Collected here are the mean nearest-neighbour distance, maximum zone-centre phonon frequency without LO shift and minimum optical phonon frequency of 10 crystals that contain iridium, as obtained from LDA calculations in Quantum ESPRESSO 7.5.

```json
[
  {"crystal": "ZrIr3", "structure": "Cu3Au type", "mean nearest-neighbour distance (Å)": 2.7651, "max. phonon at Γ, no LO shift (cm⁻¹)": 216, "min. optical phonon at Γ (cm⁻¹)": 144.7},
  {"crystal": "TiAlAgIr", "structure": "F-43m", "mean nearest-neighbour distance (Å)": 2.6675, "max. phonon at Γ, no LO shift (cm⁻¹)": 282, "min. optical phonon at Γ (cm⁻¹)": 89.2},
  {"crystal": "ZrMnIrGe", "structure": "F-43m", "mean nearest-neighbour distance (Å)": 2.6451, "max. phonon at Γ, no LO shift (cm⁻¹)": 228, "min. optical phonon at Γ (cm⁻¹)": 171.4},
  {"crystal": "HfMnIrGe", "structure": "F-43m", "mean nearest-neighbour distance (Å)": 2.6359, "max. phonon at Γ, no LO shift (cm⁻¹)": 231, "min. optical phonon at Γ (cm⁻¹)": 173.5},
  {"crystal": "TiAlIrRu", "structure": "F-43m", "mean nearest-neighbour distance (Å)": 2.5948, "max. phonon at Γ, no LO shift (cm⁻¹)": 334, "min. optical phonon at Γ (cm⁻¹)": 219.3},
  {"crystal": "TiAlCuIr", "structure": "F-43m", "mean nearest-neighbour distance (Å)": 2.5918, "max. phonon at Γ, no LO shift (cm⁻¹)": 311, "min. optical phonon at Γ (cm⁻¹)": 111.0},
  {"crystal": "TiMnIrGe", "structure": "F-43m", "mean nearest-neighbour distance (Å)": 2.5519, "max. phonon at Γ, no LO shift (cm⁻¹)": 252, "min. optical phonon at Γ (cm⁻¹)": 206.1},
  {"crystal": "PtIrSi", "structure": "half-Heusler", "mean nearest-neighbour distance (Å)": 2.4189, "max. phonon at Γ, no LO shift (cm⁻¹)": 375, "min. optical phonon at Γ (cm⁻¹)": 191.4},
  {"crystal": "AlCuIr", "structure": "half-Heusler", "mean nearest-neighbour distance (Å)": 2.4175, "max. phonon at Γ, no LO shift (cm⁻¹)": 287, "min. optical phonon at Γ (cm⁻¹)": 187.6},
  {"crystal": "Co2IrSi3", "structure": "P4/mmm", "mean nearest-neighbour distance (Å)": 2.3819, "max. phonon at Γ, no LO shift (cm⁻¹)": 437, "min. optical phonon at Γ (cm⁻¹)": 84.9}
]
```

At one end of the range lies ZrIr3, with a mean nearest-neighbour distance of 2.7651 Å. At the other lies Co2IrSi3, with 2.3819 Å. A tendency can be seen for the maximum zone-centre phonon frequency without LO shift to be lower in crystals whose mean nearest-neighbour distance is larger. Compared with HfMnIrGe, TiAlAgIr has the larger mean nearest-neighbour distance (2.6675 Å against 2.6359 Å). Even so, its maximum zone-centre phonon frequency without LO shift is higher: 282 cm⁻¹ against 231 cm⁻¹. Another counterexample is provided by TiAlIrRu and TiMnIrGe. With 2.5948 Å, TiAlIrRu has a larger mean nearest-neighbour distance than TiMnIrGe, which has 2.5519 Å, but the maximum zone-centre phonon frequency without LO shift of TiAlIrRu, 334 cm⁻¹, is higher than that of TiMnIrGe, 252 cm⁻¹. Replacing one element by the next one down its group, as in TiMnIrGe 2.5519 Å, ZrMnIrGe 2.6451 Å, HfMnIrGe 2.6359 Å, does not shift the mean nearest-neighbour distance in one direction all the way.